Calculated transverse speed of sound, lattice parameter a and elastic constant C11 of crystals of space group P6_222

The table lists the transverse speed of sound, lattice parameter a and elastic constant C11 of 7 crystals of space group P6_222. All values were calculated with PBE in VASP.

```json
[
  {"crystal": "VSi2", "transverse speed of sound (km/s)": 5.655, "a (Å)": 4.5668, "C11 (GPa)": 367},
  {"crystal": "WPb2", "transverse speed of sound (km/s)": 1.444, "a (Å)": 5.5717, "C11 (GPa)": 116},
  {"crystal": "WSi2", "transverse speed of sound (km/s)": 3.889, "a (Å)": 4.6151, "C11 (GPa)": 423},
  {"crystal": "MoPb2", "transverse speed of sound (km/s)": 1.743, "a (Å)": 5.5550, "C11 (GPa)": 123},
  {"crystal": "TiO2", "transverse speed of sound (km/s)": 2.547, "a (Å)": 5.7562, "C11 (GPa)": 99},
  {"crystal": "MoSi2", "transverse speed of sound (km/s)": 4.909, "a (Å)": 4.6144, "C11 (GPa)": 405},
  {"crystal": "WSn2", "transverse speed of sound (km/s)": 2.372, "a (Å)": 5.2478, "C11 (GPa)": 215}
]
```

The highest transverse speed of sound belongs to VSi2, with 5.655 km/s. The lowest transverse speed of sound belongs to WPb2, with 1.444 km/s. The lattice parameter a and the transverse speed of sound tend to move in opposite directions. A crystal with a larger lattice parameter a usually has a lower transverse speed of sound. TiO2 and MoPb2 go against this trend. The lattice parameter a of TiO2 is larger (5.7562 Å against 5.5550 Å). But its transverse speed of sound is higher (2.547 km/s against 1.743 km/s).